### Computed maximum zone-centre phonon frequency without LO shift, minimum optical phonon frequency and density of selected crystals of space group Pmn2_1

The maximum zone-centre phonon frequency without LO shift, minimum optical phonon frequency and density of 9 crystals of space group Pmn2_1 are given in the table below. None of these values is measured: each was calculated with MACE-MPA-0 in MACE 0.3.16.

| crystal | max. phonon at Γ, no LO shift (cm⁻¹) | min. optical phonon at Γ (cm⁻¹) | density (g/cm³) |
|---|---|---|---|
| Ti2CoAuGe2 | 268.1 | 66.8 | 8.9 |
| AlHO2 | 2352.7 | 275.3 | 3.4 |
| AlCu2Sb | 263.8 | 52.4 | 6.7 |
| MnCoB2 | 702.7 | 172.2 | 7.3 |
| GaNi2Bi | 216.5 | 64.3 | 10.1 |
| CoAuSi2 | 355.5 | 46.4 | 9.2 |
| Sc2ZrPbO6 | 600.6 | 67.5 | 6.2 |
| Ga2AsP | 343.1 | 75.9 | 4.6 |
| Sc2HfPbO6 | 615.7 | 68.4 | 7.4 |

Broadly speaking, the minimum optical phonon frequency falls as the density rises, though there are some exceptions. Ti2CoAuGe2 and AlCu2Sb are a case where the tendency fails, since Ti2CoAuGe2 has the higher density (8.9 g/cm³ compared with 6.7 g/cm³) but a minimum optical phonon frequency that is higher (66.8 cm⁻¹ compared with 52.4 cm⁻¹). MnCoB2 and Sc2HfPbO6 have almost the same density (7.3 g/cm³ and 7.4 g/cm³), but their minimum optical phonon frequency differs clearly, at 172.2 cm⁻¹ and 68.4 cm⁻¹.